**Results for crystals that contain indium: formation energy, effective electron mass and volume per atom**

Calculations with r2SCAN+D3(BJ) in the unnamed plane-wave code gave the formation energy, effective electron mass and volume per atom of 16 crystals that contain indium. These values are collected in the table. Unlike the other columns, the mean atomic mass is fixed by the formula. It was not calculated.

```
crystal,formation energy (eV/atom),mean atomic mass (u),electron mass (mₑ),volume per atom (Å³)
Sc4In3N7 (C2/m),-1.2776,44.45,0.541,11.784
NbInS4 (I-4),-0.8448,55.99,0.565,26.543
YSc2InN4 (I-4m2),-1.5868,43.71,0.338,12.426
ScInSe3 (P3m1),-1.1435,79.34,0.706,27.699
AlInO3 (R32),-2.5185,37.96,0.294,10.456
In4Se3S (P3m1),-0.6853,91.03,0.135,28.857
InSbSe3 (R3m),-0.4795,94.70,0.193,26.255
GaIn2Se3 (P1),-0.6639,89.38,0.127,27.828
Y5In3O12 (P1),-3.1144,49.05,0.425,13.205
InSbS (C2/m),-0.4760,89.55,0.199,29.558
GaInTeSe (P-6m2),-0.5418,97.78,0.122,30.075
Y3InO6 (Pc),-3.3580,47.75,0.457,13.498
GaIn3Se4 (Pm),-0.6553,91.26,0.128,28.209
Zn3GaInO6 (R3m),-1.8097,43.33,0.222,11.643
Ga2InN3 (Cmc2_1),-0.5043,49.38,0.136,12.502
InAuF4 (Cmmm),-1.8594,64.63,0.549,16.748
```

The formation energy tends to follow the mean atomic mass. It is mostly higher where the mean atomic mass is higher. In4Se3S and Ga2InN3 break the tendency. With 91.03 u, the mean atomic mass of In4Se3S is higher than the 49.38 u of Ga2InN3. Its formation energy, −0.6853 eV/atom, is lower than the −0.5043 eV/atom of Ga2InN3.

Another counterexample is Y5In3O12 compared with YSc2InN4. Y5In3O12 has the higher mean atomic mass (49.05 u vs. 43.71 u). Its formation energy is lower (−3.1144 eV/atom vs. −1.5868 eV/atom). Compare Y5In3O12 and Ga2InN3. Their mean atomic mass is close, at 49.05 u and 49.38 u. Their formation energy is far apart, at −3.1144 eV/atom and −0.5043 eV/atom.